PBE+D3(BJ) calculations performed in VASP 6.6.1 provide the density, mean nearest-neighbour distance and formation energy of the 9 crystals that contain rhenium collected here. The mean atomic mass is included for reference. It is derived from the formula rather than from the calculations.

```
crystal,structure,density (g/cm³),mean nearest-neighbour distance (Å),formation energy (eV/atom),mean atomic mass (u)
ReWMo2S8,P3m1,6.6,2.400,-0.8302,68
ReW2MoS8,Imm2,7.3,2.396,-0.8228,76
ReMo3Se3S5,Pm,6.7,2.424,-0.7254,73
NbReSe2S2,R3m,7.5,2.467,-0.6642,84
ReWSe2S2,R3m,8.9,2.443,-0.4830,99
Re4Se3S5,Cm,8.7,2.419,-0.3680,95
ReW3Te4S4,Pm,9.0,2.537,-0.3230,115
Re3SnSe2S6,Pm,7.4,2.425,-0.3034,86
ReWTe4,Pm,9.9,2.704,-0.0281,147
```

With 2.704 Å, ReWTe4 has the largest mean nearest-neighbour distance of all entries, whereas the mean nearest-neighbour distance of ReW2MoS8, 2.396 Å, is the smallest. A higher density is, for most entries, accompanied by a larger mean nearest-neighbour distance. The trend does not hold for Re4Se3S5 and Re3SnSe2S6. Although the density of Re4Se3S5, 8.7 g/cm³, is higher than that of Re3SnSe2S6, 7.4 g/cm³, the mean nearest-neighbour distance of Re4Se3S5 (2.419 Å) is smaller than that of Re3SnSe2S6 (2.425 Å).